# Computed band gap and lattice parameter a across crystals of space group Fd-3m

The table lists the band gap and lattice parameter a of 9 crystals of space group Fd-3m, calculated with WC in GPAW 26.7.0.

```
crystal  band gap (eV)    a (Å)
Co3S4              0.0   9.1869
CsAlSe2            0.5  10.7059
CsAlO2             4.3   8.1430
CsAlS2             1.8  10.1313
Sn3N4              0.5   9.0276
SnS2               1.1  10.3518
WS2                0.0   9.3209
Y2Hf2O7            3.0  10.4085
Hf3N4              0.8   9.0218
```

The data show no evident relation between the band gap and the lattice parameter a. CsAlSe2 has the largest lattice parameter a (10.7059 Å), while CsAlO2 has the smallest lattice parameter a (8.1430 Å).